Below you'll find the effective electron mass, minimum direct gap and effective hole mass of 10 crystals that contain phosphorus. Everything was calculated in CP2K 2026.2 at the PBE+D3 level. For the structures, we started from ones relaxed with PBE. Just to be clear, the mean atomic mass comes from the formula, not from the calculations.

| crystal | structure | mean atomic mass (u) | electron mass (mₑ) | minimum direct gap (eV) | hole mass (mₑ) |
|---|---|---|---|---|---|
| Ga2In3P5 | I-4m2 | 63.9 | 0.1 | 0.69 | 0.136 |
| AlGa2SbP2 | I-4m2 | 58.4 | 0.1 | 0.45 | 0.146 |
| AlGa4In3P8 | Pm | 56.1 | 0.1 | 0.97 | 0.180 |
| Li2ZnCdP2 | R3m | 42.3 | 0.1 | 0.84 | 0.188 |
| BaZnPF | P4/nmm | 63.2 | 0.2 | 0.43 | 0.476 |
| B2PN | P-4m2 | 16.7 | 0.3 | 0.52 | 0.284 |
| Al4AsP3 | R3m | 34.5 | 0.3 | 2.25 | 0.339 |
| B4P3N | Pmm2 | 18.8 | 0.4 | 0.77 | 0.299 |
| Al5As4P | R3m | 46.6 | 0.4 | 1.90 | 0.262 |
| Al2B3PN4 | Imm2 | 17.3 | 0.5 | 1.08 | 0.424 |

BaZnPF has the largest effective hole mass here, 0.476 mₑ. At the other end is Ga2In3P5, with 0.136 mₑ. There's a general trend here: the larger the effective hole mass, the larger the effective electron mass, more or less. BaZnPF and Al5As4P don't follow the trend. The effective hole mass of BaZnPF is 0.476 mₑ, that of Al5As4P 0.262 mₑ, yet BaZnPF has the smaller effective electron mass: 0.2 mₑ against 0.4 mₑ. If you split off the 3 crystals that contain gallium, their average effective hole mass is 0.154 mₑ, compared with 0.325 mₑ for the others.